Calculations with PBEsol in CP2K were carried out for 15 point defects in crystals that contain selenium. The table gives the resulting substitution energy and change in volume per atom.

| crystal | crystal structure | defect | substitution energy (eV) | change in volume (%) |
|---|---|---|---|---|
| PbSe | rock salt | Ru-doped, cell of 54 atoms | 3.0 | −1.874 |
| Pb2SeS | P4/mmm | Ag-doped, cell of 32 atoms | 1.6 | −2.264 |
| InAgSe2 | I-42d | Hg-doped, cell of 40 atoms | 1.3 | −0.196 |
| Cd4Te3Se | P-43m | I-doped, cell of 32 atoms | 0.6 | 2.829 |
| ZnCdSeS | R3m | Al-doped, cell of 32 atoms | 0.4 | 1.501 |
| Cd3Hg3Te4Se2 | Cm | Cl-doped, cell of 24 atoms | 0.2 | 2.366 |
| AgSnSe2 | R-3m | Ga-doped, cell of 28 atoms | 0.1 | −1.898 |
| CdAg2SnSe2S2 | Fmm2 | Br-doped, cell of 32 atoms | 0.0 | 2.215 |
| Se | C2 | Sb-doped, +2% biaxial strain in the (11-20) plane, cell of 24 atoms | −0.1 | 1.210 |
| SnSe | rock salt | Pb-doped, cell of 32 atoms | −0.1 | 0.487 |
| ScZrAgSe4 | Imma | Lu-doped, cell of 28 atoms | −0.2 | 0.937 |
| Cu2HgSnSe4 | I-42m | In-doped, cell of 40 atoms | −0.3 | −0.489 |
| Ga2BiSe4 | P4/nnc | Al-doped, cell of 28 atoms | −0.7 | 0.053 |
| Hg2TeSe | R3m | Zn-doped, cell of 28 atoms | −0.7 | −1.670 |
| Bi2SeO2 | I4/mmm | Ta-doped, cell of 25 atoms | −1.9 | 3.085 |

The substitution energy and the change in volume per atom do not appear to be related in any systematic way here. No crystal in the table exceeds the substitution energy of Ru-doped PbSe, which is 3.0 eV, and none falls below that of Ta-doped Bi2SeO2, which is −1.9 eV.